### Outward shift of the neighbours, density of states near the Fermi level and maximum shift of a host atom for a set of nitrogen vacancies

For 7 nitrogen vacancies, the table gives outward shift of the neighbours, density of states near the Fermi level and maximum shift of a host atom. The values come from PBE calculations run in VASP 6.6.1.

```
crystal    crystal structure                                                                                defect  mean outward shift of neighbours (Å)  DOS within 0.4 eV of the Fermi level (states/eV per atom)  max. shift of a host atom (Å)
TiN                   I4/mmm                  N vacancy, +3.6% biaxial strain in the (001) plane, cell of 31 atoms                                   0.1                                                        0.5                           0.14
ZrHfTi2N4               R-3m                                   N vacancy (next to 3 Hf and 3 Ti), cell of 31 atoms                                   0.1                                                        0.4                           0.09
ZrN                rock salt                                                           N vacancy, cell of 31 atoms                                   0.0                                                        0.4                           0.04
TaNbN2                 P-3m1  N vacancy (next to 6 Nb), +1.2% biaxial strain in the (0001) plane, cell of 31 atoms                                   0.0                                                        0.3                           0.04
Zr4HfCN4                  Cm                                             N vacancy (site 4 of 4), cell of 29 atoms                                   0.1                                                        0.3                           0.08
Ga4P3N                 P-43m                                                           N vacancy, cell of 31 atoms                                   0.2                                                        0.1                           0.22
AlB4PN4                  R3m                                             N vacancy (site 1 of 4), cell of 39 atoms                                   0.1                                                        0.1                           0.12
```

Averaged over the 3 crystals that contain zirconium, the maximum shift of a host atom is 0.07 Å. The remaining crystals average 0.13 Å. Crystals with a larger maximum shift of a host atom mostly have a larger outward shift of the neighbours as well.